This table gives calculated values of the distance to the site's neighbours and change in volume per atom for 14 point defects in crystals that contain sulfur, with every calculation done in Quantum ESPRESSO 7.5 at the PBEsol level.

```
crystal    crystal structure                                           defect  mean distance to neighbours (Å)  change in volume (%)
NbCu3S4                P-43m                                          12.5% P                            2.327                 0.058
MgCr2S4               spinel                                           25% Pd                            2.434                 0.494
VTl3S4                 I-43m                        N-doped, cell of 32 atoms                            1.648                -2.717
CdCu2GeS4             Pmn2_1                                         12.5% Br                            2.686                 5.167
Hf2S                P6_3/mmc                        C-doped, cell of 24 atoms                            2.413                -1.589
Zn3HgS4                 P3m1                                         5.56% Au                            2.446                 0.338
Cu2SeS                  P3m1                                         16.7% Sb                            2.527                 1.465
NiS                NiAs type                                         16.7% Au                            2.567                 7.708
MnS                     R-3m                       Fe-doped, cell of 28 atoms                            2.353                -2.656
Cu2ZnSnS4                I-4                       Rh-doped, cell of 32 atoms                            2.270                -0.331
CdHgTeS                 P3m1  25% V, +0.8% biaxial strain in the (0001) plane                            2.546                -1.250
AlInS3              P6_3/mmc                                           25% Sn                            2.694                 1.045
Zn3SeS2                 P3m1                                            25% N                            2.281                -4.603
ZnHgTeS                 P3m1                       Al-doped, cell of 32 atoms                            2.319                -0.753
```

In most cases, the crystals with a larger change in volume per atom are also the ones whose distance to the site's neighbours is larger, so the two properties tend to rise together. Not all crystals fit this pattern, as the case of Rh-doped Cu2ZnSnS4 and Fe-doped MnS shows: the change in volume per atom of Rh-doped Cu2ZnSnS4 is larger (-0.331 % against -2.656 %), while its distance to the site's neighbours is smaller (2.270 Å against 2.353 Å). Likewise, when NbCu3S4 with 12.5% P is compared with CdHgTeS with 25% V, the change in volume per atom is larger for NbCu3S4 with 12.5% P (0.058 % rather than -1.250 %), and yet its distance to the site's neighbours is smaller (2.327 Å rather than 2.546 Å). At 2.694 Å, the distance to the site's neighbours of AlInS3 with 25% Sn is the largest in the table, whereas N-doped VTl3S4 has the smallest distance to the site's neighbours, with 1.648 Å.